The following 8 point defects in crystals that contain phosphorus are listed with their distance to the site's neighbours, maximum gap near the Fermi level and change in volume per atom, as calculated with r2SCAN in the program VASP 6.6.1.

```
crystal     crystal structure                      defect  mean distance to neighbours (Å)  max. gap near the Fermi level (eV)  change in volume (%)
PtP2                     Pa-3  Co-doped, cell of 24 atoms                            2.280                                1.18                -1.942
Al5B2As5P2                R3m  Si-doped, cell of 42 atoms                            2.343                                0.77                -0.601
GaInAsP            I2_12_12_1                    12.5% Cd                            2.593                                0.92                -0.191
AlGaAsP                  P3m1  Si-doped, cell of 36 atoms                            2.403                                1.32                 0.027
AlGa2SbP2                P3m1  Ge-doped, cell of 24 atoms                            2.417                                0.46                 0.733
AlIn3P4                 P-43m  Hg-doped, cell of 32 atoms                            2.551                                1.39                 1.285
MgSnAsP            I2_12_12_1  Te-doped, cell of 32 atoms                            2.834                                1.17                 1.975
In6SbAs2P3               P31m                    16.7% Pb                            2.812                                0.21                 3.936
```

There is no obvious connection here between the distance to the site's neighbours and the maximum gap near the Fermi level. The largest maximum gap near the Fermi level in the table belongs to Hg-doped AlIn3P4 (1.39 eV), the smallest to In6SbAs2P3 with 16.7% Pb (0.21 eV). The distance to the site's neighbours does not settle the maximum gap near the Fermi level, as Si-doped AlGaAsP and Ge-doped AlGa2SbP2 show. Their distance to the site's neighbours is close (2.403 Å against 2.417 Å), while their maximum gap near the Fermi level is 1.32 eV against 0.46 eV.